Calculations with UPET at the PET-OMat-S level yielded the Debye temperature and lattice parameter a reported below for 12 crystals with the hcp structure.

```
crystal  elastic Debye temperature (K)   a (Å)
Ir                              322.42  2.7509
Pt                              161.02  2.7927
Li                              337.29  3.0640
Ti                              457.52  2.9312
Ni                              442.15  2.4762
Fe                              575.86  2.4636
Os                              449.32  2.7598
Sc                              325.22  3.3292
Be                             1337.45  2.2562
Co                              479.08  2.4926
Ru                              525.41  2.7231
Rb                               76.35  5.0578
```

The Debye temperature tends to decrease as the lattice parameter a increases, so that crystals whose lattice parameter a is larger mostly show a lower Debye temperature. This trend does not hold for every pair, however. Of Ti and Ir, Ti has the larger lattice parameter a (2.9312 Å against 2.7509 Å), yet its Debye temperature (457.52 K) is higher than that of Ir (322.42 K). The largest lattice parameter a in the table is found for Rb, at 5.0578 Å, and the smallest for Be, at 2.2562 Å.